Minimum direct gap and formation energy in crystals of four elements

The table lists the minimum direct gap and formation energy of 12 crystals of four elements. All values were calculated with PBEsol in VASP.

| crystal | structure | minimum direct gap (eV) | formation energy (eV/atom) |
|---|---|---|---|
| Zr2TiPb3O9 | Cmmm | 2.490 | -2.493 |
| ScTi2TlS6 | Pmm2 | 0.553 | -1.190 |
| Mg2Hg2TeSe3 | Pm | 0.158 | -0.645 |
| Al2GaInSb4 | Pm | 0.188 | -0.084 |
| Rb4PtSnBr12 | P-3m1 | 1.272 | -1.229 |
| TaCu3As2I2 | Cmm2 | 0.814 | -0.085 |
| Lu2YSc3O9 | P3m1 | 3.818 | -3.550 |
| Lu2TaNbO8 | C2 | 3.763 | -3.280 |
| Sc2AlBN4 | Cm | 2.402 | -1.268 |
| ZnAg2SiS4 | I-4 | 1.677 | -0.512 |
| Ba2LiScO4 | P4/mmm | 1.865 | -2.749 |
| Bi4PBrO4 | C2/m | 0.235 | -0.969 |

The minimum direct gap and the formation energy tend to move in opposite directions. A larger minimum direct gap usually goes with a lower formation energy. ZnAg2SiS4 and ScTi2TlS6 break the pattern. The minimum direct gap is 1.677 eV for ZnAg2SiS4 and 0.553 eV for ScTi2TlS6. The formation energy is -0.512 eV/atom for ZnAg2SiS4 and -1.190 eV/atom for ScTi2TlS6, so that of ZnAg2SiS4 is higher. TaCu3As2I2 and Mg2Hg2TeSe3 also break the trend. TaCu3As2I2 has the larger minimum direct gap, 0.814 eV compared with 0.158 eV. But its formation energy, -0.085 eV/atom, is higher than the -0.645 eV/atom of Mg2Hg2TeSe3. Al2GaInSb4 has the highest formation energy in the table, -0.084 eV/atom. Lu2YSc3O9 has the lowest, -3.550 eV/atom.